A table of volume per atom and density for crystals of space group P-6m2

Using the unnamed code with PBE, the volume per atom and density of 7 crystals of space group P-6m2 were calculated, and they are listed in the following table. The mean atomic mass is taken from the formula, so it is not an output of the calculations.

```
crystal	volume per atom (Å³)	mean atomic mass (u)	density (g/cm³)
Al2InCuO4	11.198	37.0	5.5
MgSc2PbO6	12.869	41.7	5.4
Ni2PBr	15.587	57.1	6.1
Ge3C	18.036	57.5	5.3
TiWSi2	14.996	72.0	8.0
HfTiSbP	19.447	94.8	8.1
TiAu	17.664	122.4	11.5
```

The volume per atom of HfTiSbP, 19.447 Å³, is the largest value in the table, and that of Al2InCuO4, 11.198 Å³, is the smallest. As a tendency, the volume per atom increases with the mean atomic mass, so crystals with a higher mean atomic mass mostly show a larger volume per atom. Compared with Ni2PBr, TiWSi2 has a higher mean atomic mass (72.0 u against 57.1 u) but a smaller volume per atom (14.996 Å³ against 15.587 Å³), which runs against the trend. On average, the volume per atom is 17.369 Å³ for the 3 crystals that contain titanium and 14.422 Å³ for the rest.

These calculations do not show whether all of these crystals can be made, and some of them exist only on paper.